## Table of calculated surface energy and mean nearest-neighbour distance: films that contain niobium

We calculate the surface energy and mean nearest-neighbour distance of 14 films that contain niobium with PET-OMat-S, using UPET 0.3.1, and collect the values in the table below.

| crystal | crystal structure | film | surface energy (J/m²) | mean nearest-neighbour distance (Å) |
|---|---|---|---|---|
| NbWMoC3(010) | Amm2 | 8.9 Å | 3.124 | 2.1383 |
| TaNb3C4(11-20) | R-3m | 4.7 Å | 2.942 | 2.1877 |
| NbW2(010) | Fmmm | 11.4 Å | 2.880 | 2.7301 |
| Nb2AsP(010) | Imm2 | 5.1 Å | 2.356 | 2.5210 |
| NbCrAlC(11-20) | P-6m2 | 7.4 Å | 2.352 | 2.1766 |
| NbNi3(100) | Pmmn | 8.4 Å | 2.213 | 2.5196 |
| ZrNbN2(11-20) | P-6m2 | 7.6 Å | 2.128 | 2.1475 |
| TaNbC2(11-20) | P-6m2 | 7.4 Å | 1.911 | 2.0785 |
| TiNbAl6(010) | C2/m | 5.7 Å | 1.805 | 2.6899 |
| Ta2NbC3(100) | C2/m | 6.7 Å | 1.241 | 2.1798 |
| NbAs2(100) | C2/m | 8.1 Å | 1.140 | 2.6358 |
| NbVO4(100) | I-4m2 | 5.8 Å | 0.873 | 1.9173 |
| Nb2Se3(010) | P2_1/m | 5.2 Å | 0.689 | 2.5483 |
| NbAlO4(001) | C2/m | 12.3 Å | 0.679 | 1.8802 |

NbAlO4(001) marks the lower end of the surface energy values with 0.679 J/m², and NbWMoC3(010) the upper end with 3.124 J/m². We find no clear link between the surface energy and the mean nearest-neighbour distance in this set. A close match in surface energy (0.689 J/m² for Nb2Se3(010), 0.679 J/m² for NbAlO4(001)) comes with a clear difference in mean nearest-neighbour distance (2.5483 Å for Nb2Se3(010), 1.8802 Å for NbAlO4(001)).